Debye temperature, longitudinal speed of sound and bulk modulus across crystals of four elements

The numbers in this table are calculated, not measured: Debye temperature, longitudinal speed of sound and bulk modulus for 10 crystals of four elements, from PET-OMat-S runs in UPET. Keep in mind that these calculations say nothing about whether every crystal here can actually be made. Some exist only on paper.

```
crystal             elastic Debye temperature (K)  longitudinal speed of sound (km/s)  bulk modulus (GPa)
TaMoCN (Pmm2)                              655.92                               7.415                 344
TaNbCo9W (R3m)                             467.07                               5.788                 228
TiAlCoAg (Pmmm)                            355.40                               5.348                 133
AlRu2BiO6 (R3)                             351.51                               5.672                 189
ScZr5GaTe2 (Amm2)                          313.50                               4.882                 101
Zn2GeSnAs4 (I-4)                           284.15                               4.350                  54
Mg3Zn2CdSe6 (P3m1)                         234.55                               4.147                  47
Hg3TeSeS (Imm2)                            146.74                               2.831                  40
NiAuSn6Bi2 (P2)                            137.26                               2.722                  48
Cs4SnPb3I12 (Pm)                            87.02                               1.766                   9
```

The Debye temperature runs from 87.02 K for Cs4SnPb3I12 up to 655.92 K for TaMoCN. Roughly speaking, Debye temperature follows longitudinal speed of sound: a higher longitudinal speed of sound mostly goes with a higher Debye temperature. AlRu2BiO6 and TiAlCoAg don't fit this. The longitudinal speed of sound of AlRu2BiO6 is higher (5.672 km/s vs. 5.348 km/s), but its Debye temperature of 351.51 K is lower than the 355.40 K of TiAlCoAg. Among the crystals, 3 contain tin. Their mean Debye temperature is 169.48 K, against 360.67 K for the remaining ones.